# Calculated maximum zone-centre phonon frequency without LO shift, lattice parameter a and density of crystals of space group P4/nmm that contain antimony

We calculated the maximum zone-centre phonon frequency without LO shift, lattice parameter a and density of 10 crystals of space group P4/nmm that contain antimony with PBEsol in the unnamed plane-wave code. The table collects the results. Mean atomic masses are obtained from the formulas alone and are not results of the calculations.

| crystal | max. phonon at Γ, no LO shift (cm⁻¹) | a (Å) | mean atomic mass (u) | density (g/cm³) |
|---|---|---|---|---|
| ZnInSb | 170 | 3.976 | 100.7 | 7.0 |
| KCdSb | 144 | 4.785 | 91.1 | 4.9 |
| La2SbTe3 | 159 | 4.422 | 130.4 | 7.1 |
| BaZnPdSb2 | 172 | 4.764 | 110.5 | 7.5 |
| LiZnSb | 258 | 4.241 | 64.7 | 5.3 |
| TaSiSb | 368 | 3.636 | 110.3 | 10.2 |
| YScSb | 256 | 4.286 | 85.2 | 5.7 |
| YInPt2Sb | 210 | 4.730 | 143.1 | 10.8 |
| LiMgSb | 360 | 4.213 | 51.0 | 4.0 |
| LaCrSbO | 388 | 4.189 | 82.2 | 6.9 |

In the table, the largest lattice parameter a belongs to KCdSb (4.785 Å) and the smallest lattice parameter a to TaSiSb (3.636 Å). In general, the lattice parameter a is smaller for crystals whose maximum zone-centre phonon frequency without LO shift is higher. Compared with ZnInSb, LiZnSb has the higher maximum zone-centre phonon frequency without LO shift (258 cm⁻¹ against 170 cm⁻¹), yet its lattice parameter a is larger, at 4.241 Å against 3.976 Å.